# Calculated band gap, electron affinity and ionisation energy of single layers that contain sulfur

Below are 10 single layers that contain sulfur with their band gap, electron affinity and ionisation energy. All values are calculated, with LAK in VASP 6.6.1. The crystal structures come from an earlier relaxation with PBE+D3(BJ).

```
crystal   band gap (eV)  electron affinity (eV)  ionisation energy (eV)
TiSn4S10           1.24                     5.7                     7.0
ZrHf2S6            1.73                     5.1                     6.8
HfS2               1.82                     5.0                     6.8
SnS2               2.26                     5.0                     7.2
HfSeS              1.27                     4.9                     6.1
PtS2               2.21                     4.5                     6.8
MoS2               1.95                     4.2                     6.2
InS                2.60                     4.2                     6.8
WMoS4              1.97                     4.1                     6.0
WS2                2.14                     3.8                     5.9
```

Crystals with a higher ionisation energy mostly have a larger electron affinity as well. One deviation concerns InS and HfSeS: with 6.8 eV against 6.1 eV, InS has the higher ionisation energy, yet its electron affinity, 4.2 eV, is smaller than the 4.9 eV of HfSeS. The electron affinity ranges from 3.8 eV for WS2 to 5.7 eV for TiSn4S10. Separating out the 3 crystals that contain hafnium gives a mean electron affinity of 5.0 eV for them and 4.5 eV for the rest.